Crystals of space group R3 that contain oxygen: band gap and lattice parameter c

This table contains calculated band gap and lattice parameter c for 11 crystals of space group R3 that contain oxygen. Method: LDA. Program: CP2K 2026.2.

```
crystal     band gap (eV)    c (Å)
MgZnGeSnO6            2.5  13.7347
Mg2TiGeO6             3.3  13.6430
Mg2TiSnO6             3.3  13.8433
ScAl2GaO6             4.6  13.3870
ScFeBiSbO6            1.0  13.9160
Sc2AlGaO6             4.9  13.3306
TiCd2SnO6             2.2  14.7268
Mg2TiSiO6             3.5  13.4576
Cd2BiSbO6             1.5  14.3184
Sc3GaO6               4.3  13.8259
LaYScAlO6             4.3  13.4232
```

A larger band gap mostly goes with a smaller lattice parameter c in this set. The tendency does not hold in every case. Compare TiCd2SnO6 and ScFeBiSbO6: the former has the larger band gap (2.2 eV against 1.0 eV), but its lattice parameter c is larger (14.7268 Å against 13.9160 Å). Of all entries, TiCd2SnO6 has the largest lattice parameter c, 14.7268 Å, and Sc2AlGaO6 the smallest lattice parameter c, 13.3306 Å. Among the 3 crystals that contain aluminium, the lattice parameter c averages 13.3803 Å. The other crystals average 13.9332 Å. The calculations say nothing about whether all of these crystals can be prepared. Some are purely hypothetical.